# Crystals that contain cobalt and their calculated volume per atom, formation energy and density

For 16 crystals that contain cobalt, the volume per atom, formation energy and density were obtained from SevenNet-l3i5 calculations carried out in SevenNet, and the results are compiled below. Unlike the other quantities, the mean atomic mass is fixed by the chemical formula and requires no calculation.

```
crystal	mean atomic mass (u)	volume per atom (Å³)	formation energy (eV/atom)	density (g/cm³)
Co3Ni2Ag (P-3m1)	67.0	12.0	0.126	9.3
Co4Ir (C2/m)	85.6	11.7	0.049	12.2
CoNiCu (I4mm)	60.4	11.1	0.028	9.0
Co3Ru3WMo (Pm)	95.0	13.2	-0.066	12.0
FeCo2Pt (P2/m)	92.2	12.6	-0.074	12.1
MnCr2CoGe2 (P3m1)	60.5	12.4	-0.112	8.1
CoGe (P2_13)	65.8	12.5	-0.235	8.7
CoSi (NiAs type)	43.5	12.6	-0.336	5.7
CoNiPt2Ge4 (Pm)	99.8	15.1	-0.387	11.0
TaCoNiIr (Pmmm)	122.7	13.3	-0.403	15.3
Mn2FeCoB4 (Pm)	33.5	8.1	-0.453	6.9
CoNiIrSi6 (Imm2)	53.2	13.9	-0.457	6.4
Ti3Co3SiGe2 (P-6)	54.9	13.5	-0.697	6.8
Hf2Co4Si3Ge (Amm2)	75.0	13.7	-0.713	9.1
Al4CoRhRu2 (P4/mmm)	59.0	13.1	-0.806	7.5
Ba2CoNiSe4 (P4mm)	88.5	24.7	-1.124	5.9
```

The largest volume per atom is found for Ba2CoNiSe4 (24.7 Å³), the smallest for Mn2FeCoB4 (8.1 Å³). Crystals with a larger volume per atom tend to show a lower formation energy. This tendency is not followed by Co3Ru3WMo and Mn2FeCoB4. Although the volume per atom of Co3Ru3WMo is larger (13.2 Å³ against 8.1 Å³), its formation energy of −0.066 eV/atom is higher than the −0.453 eV/atom of Mn2FeCoB4. Similar volumes per atom are obtained for Co3Ru3WMo and Al4CoRhRu2 (13.2 Å³ against 13.1 Å³), whereas their formation energies are clearly distinct (−0.066 eV/atom against −0.806 eV/atom).

Calculations of this kind do not indicate whether all of the listed crystals can be prepared, and some have been proposed only in theory.